### Crystals that contain barium, with computed volume per atom and density

The table below lists the volume per atom and density of 14 crystals that contain barium, as calculated with PET-MAD-S 1.6 in UPET. The mean atomic mass is not a result of the calculations but follows directly from the chemical formula.

| crystal | structure | volume per atom (Å³) | mean atomic mass (u) | density (g/cm³) |
|---|---|---|---|---|
| Ba3SrS4 | Pm-3m | 31.83 | 78.48 | 4.094 |
| Ba2CaAs2 | Cmc2_1 | 36.08 | 92.92 | 4.276 |
| BaTiO3 | P2_1/m | 17.79 | 46.64 | 4.353 |
| Ba2TiSi2O8 | P4bm | 14.70 | 38.98 | 4.403 |
| Ba4P2O | Cmce | 31.85 | 89.61 | 4.672 |
| BaCaTi2O6 | Amm2 | 12.23 | 36.91 | 5.012 |
| BaSb | P-6m2 | 42.59 | 129.55 | 5.051 |
| Ba6In2NF | Fm-3m | 34.37 | 108.66 | 5.250 |
| BaSrCd4P4 | C2/m | 24.90 | 79.85 | 5.324 |
| Ba2SrTi3O9 | Pm | 12.65 | 43.32 | 5.688 |
| Ba2SrSeO6 | Fm-3m | 14.67 | 53.72 | 6.082 |
| Ba2LaNbO6 | Fm-3m | 16.36 | 60.25 | 6.114 |
| Ba2In2O5 | Ima2 | 17.04 | 64.92 | 6.326 |
| Ba2PbO4 | I4/mmm | 17.86 | 77.98 | 7.251 |

The volume per atom and the mean atomic mass are seen to rise together in most cases, so that crystals with a larger volume per atom tend to show a higher mean atomic mass. An exception to this is found in BaTiO3 and Ba2LaNbO6. The volume per atom of BaTiO3 is larger (17.79 Å³ against 16.36 Å³), yet its mean atomic mass is lower, at 46.64 u compared with 60.25 u.